Table of density, volume per atom and net spin moment per atom for crystals that contain caesium

This table holds the density, volume per atom and net spin moment per atom of 7 crystals that contain caesium. The numbers come from PBE calculations run in the unnamed code.

```
crystal     structure  density (g/cm³)  volume per atom (Å³)  net moment per atom (μB)
Cs2MoCl6        Fm-3m              3.2                33.158                      0.22
Cs2HgMoF6       Fm-3m              4.5                25.159                      0.20
CsMnAs2Te7         C2              4.6                40.768                      0.25
Cs2LiMoF6       Fm-3m              4.7                16.961                      0.30
Cs2TlMoF6       Fm-3m              5.2                21.854                      0.30
CsRbFe4As4       Cmmm              5.7                21.525                      0.33
CsYCr2O6       P4/mmm              6.0                11.732                      0.40
```

As a rule, a higher density comes with a larger net spin moment per atom. There may be exceptions. Take Cs2HgMoF6 and Cs2MoCl6. The density of Cs2HgMoF6 is higher (4.5 g/cm³ vs. 3.2 g/cm³), but its net spin moment per atom is smaller (0.20 μB vs. 0.22 μB). This goes against the trend.